# On the mean nearest-neighbour distance and density of crystals of space group R-3m that contain oxygen

Calculations with MACE 0.3.16 at the MACE-MPA-0+D3(BJ) level furnish the mean nearest-neighbour distance and density of the 9 crystals of space group R-3m that contain oxygen collected in the following table. It should be borne in mind that the mean atomic mass follows from the formula rather than from the calculations.

```
crystal     mean atomic mass (u)  mean nearest-neighbour distance (Å)  density (g/cm³)
Sc3Zn2GaO8                  33.1                                2.033            4.698
AlCuO2                      30.6                                1.877            5.052
LiGaO2                      27.2                                2.036            5.132
ScAgO2                      46.2                                2.105            5.509
GaCuO2                      41.3                                1.897            6.139
AlAgO2                      41.7                                1.979            6.163
InCuO2                      52.6                                1.936            6.219
InAgO2                      63.7                                2.136            6.982
TiRuBi2O6                   66.3                                2.067            8.613
```

In most cases, the crystal with the higher mean atomic mass of a given pair is also the one with the higher density. The tendency does not hold for Sc3Zn2GaO8 and LiGaO2. Although the mean atomic mass of Sc3Zn2GaO8 is higher (33.1 u as against 27.2 u), its density of 4.698 g/cm³ is lower than the 5.132 g/cm³ of LiGaO2. With a volume per atom of 11.7 Å³, against 8.8 Å³ for LiGaO2, Sc3Zn2GaO8 is the less dense crystal, and this difference accounts for the result despite the heavier atoms of Sc3Zn2GaO8. Those crystals that contain gallium, 3 in number, average 5.323 g/cm³ in density, whereas the rest average 6.423 g/cm³. The density ranges from 4.698 g/cm³ for Sc3Zn2GaO8 to 8.613 g/cm³ for TiRuBi2O6.